The following table presents the volume per atom, band gap and density of 21 crystals of 5 elements, as calculated with PBEsol+D3 using SIESTA 5.4.2. Of the quantities listed, the mean atomic mass alone is taken from the formula and not from the calculations.

```
crystal        structure  volume per atom (Å³)  mean atomic mass (u)  band gap (eV)  density (g/cm³)
Rb4KNaAu2O2       P4/mmm                  28.2                 82.99           0.24             4.88
BaLi2MgP2O8          P-3                  10.9                 26.10           5.93             3.97
BaLi2MgAs2O8         P-3                  11.9                 32.38           3.65             4.51
K2Ag2SiGeO6           C2                  14.1                 40.89           1.18             4.82
CsKAgSbCl6         F-43m                  28.3                 61.43           1.07             3.61
AlIn4SbAsP3           P1                  26.3                 77.59           0.69             4.90
CdCu2SiSe2S2        Fmm2                  20.1                 61.21           0.93             5.06
AlIn4SbAs3P           P1                  27.4                 86.38           0.31             5.23
Ca2MgCdI2N2         Cmm2                  25.1                 62.34           0.63             4.12
GaAg2BTe2Se2          C2                  23.8                 88.68           0.96             6.19
Na4Ag4Te2SeS        I4mm                  21.9                 74.14           0.23             5.61
Cu2HgSiSe2S2        Fmm2                  20.3                 72.23           0.59             5.91
La2B4BrClO8           P1                  13.2                 35.28           4.12             4.42
SnH5CBr3N2          Amm2                  16.4                 33.62           0.61             3.40
Zn4Ge2SnPbAs8         C2                  23.7                 83.25           0.00             5.82
Ca2MgHgI2N2         Cmm2                  25.1                 73.36           0.76             4.86
GaAg2BTeSe3           P1                  22.1                 82.60           0.98             6.20
Ca2MgZnI2N2         Cmm2                  23.7                 56.46           0.61             3.95
GaAg2BTe3Se           P1                  24.7                 94.76           1.01             6.36
SnH5CI3N2           Amm2                  19.6                 45.37           0.33             3.85
Al2In4SbAs3P2         P1                  26.2                 76.81           0.40             4.87
```

The volume per atom ranges from 10.9 Å³ for BaLi2MgP2O8 to 28.3 Å³ for CsKAgSbCl6. A larger volume per atom is, for the most part, accompanied by a higher mean atomic mass. CsKAgSbCl6 and Zn4Ge2SnPbAs8 do not follow the tendency. The volume per atom is 28.3 Å³ for CsKAgSbCl6 and 23.7 Å³ for Zn4Ge2SnPbAs8, so larger for CsKAgSbCl6, while the mean atomic mass of CsKAgSbCl6 (61.43 u) is lower than that of Zn4Ge2SnPbAs8 (83.25 u). A further exception is found for Ca2MgCdI2N2 and GaAg2BTeSe3: Ca2MgCdI2N2 has the larger volume per atom of the two (25.1 Å³ against 22.1 Å³), yet its mean atomic mass of 62.34 u is lower than that of GaAg2BTeSe3 (82.60 u). A comparison of averages gives a mean volume per atom of 15.7 Å³ for the 5 crystals that contain oxygen, against 23.4 Å³ for all other entries. For GaAg2BTe2Se2 the volume per atom is 23.8 Å³ and for Ca2MgZnI2N2 it is 23.7 Å³, almost the same value, while the mean atomic mass amounts to 88.68 u for the former and 56.46 u for the latter.